Calculation results for carbon-doped crystals that contain nitrogen, maximum atomic spin moment and gap between filled and empty levels

The unnamed code was used with HSE06 to calculate the maximum atomic spin moment and gap between filled and empty levels of 6 carbon-doped crystals that contain nitrogen. The table gives the results. Before these calculations, the structures had been relaxed with PBE.

```
crystal    crystal structure                                                             defect  max. spin moment of an atom (μB)  gap between filled and empty levels (eV)
MgSiN2                  P3m1                                          C-doped, cell of 36 atoms                               0.4                                       0.0
Li3N                  P6/mmm  C-doped, +1% biaxial strain in the (0001) plane, cell of 32 atoms                               0.5                                       0.0
AlGa2B2N5               Imm2                                          C-doped, cell of 50 atoms                               0.3                                       1.8
InAlN2                    Cm                                          C-doped, cell of 36 atoms                               0.4                                       1.0
Ge3N4                  Fd-3m                                          C-doped, cell of 28 atoms                               0.4                                       0.0
TiPN3                   Amm2                                          C-doped, cell of 30 atoms                               0.3                                       1.3
```

Where the gap between filled and empty levels is larger, the maximum atomic spin moment is mostly smaller.